**Calculated volume per atom, effective hole mass and band gap for crystals of space group Cm**

This table gives 13 crystals of space group Cm with their volume per atom, effective hole mass and band gap, calculated in VASP with r2SCAN+D3(BJ).

| crystal | volume per atom (Å³) | hole mass (mₑ) | band gap (eV) |
|---|---|---|---|
| W3Se5S | 20.176 | 0.792 | 1.091 |
| WMo2Te3Se3 | 22.808 | 1.214 | 0.881 |
| W2MoTe3Se3 | 22.852 | 1.182 | 0.941 |
| Zr2SeS3 | 23.471 | 0.720 | 1.012 |
| InBi2SbS6 | 24.748 | 0.949 | 1.296 |
| Ga6TeSe5 | 25.535 | 0.307 | 1.272 |
| GaSb3Te2S4 | 26.091 | 0.757 | 0.810 |
| In4Se3S | 28.790 | 0.257 | 0.930 |
| Ga2In2Te2SeS | 29.217 | 0.258 | 0.711 |
| BiSb3Te2Se4 | 29.420 | 0.395 | 0.650 |
| Sc4Bi2Te8Se | 31.174 | 0.460 | 0.846 |
| Si2Te3S | 33.010 | 1.361 | 0.916 |
| Bi3SbTe5S | 33.089 | 0.140 | 0.478 |

- The largest volume per atom belongs to Bi3SbTe5S (33.089 Å³), the smallest volume per atom to W3Se5S (20.176 Å³).
- A larger band gap generally goes with a smaller volume per atom here, though not in every case.
- One exception: the band gap of Ga6TeSe5 is larger than that of WMo2Te3Se3, 1.272 eV against 0.881 eV, yet its volume per atom, 25.535 Å³, is larger than 22.808 Å³.
- W2MoTe3Se3 and In4Se3S have nearly equal band gap (0.941 eV, 0.930 eV) but clearly different volume per atom (22.852 Å³, 28.790 Å³).
- Crystals that contain tungsten (3 of them) average 21.945 Å³ in volume per atom. The others average 28.454 Å³.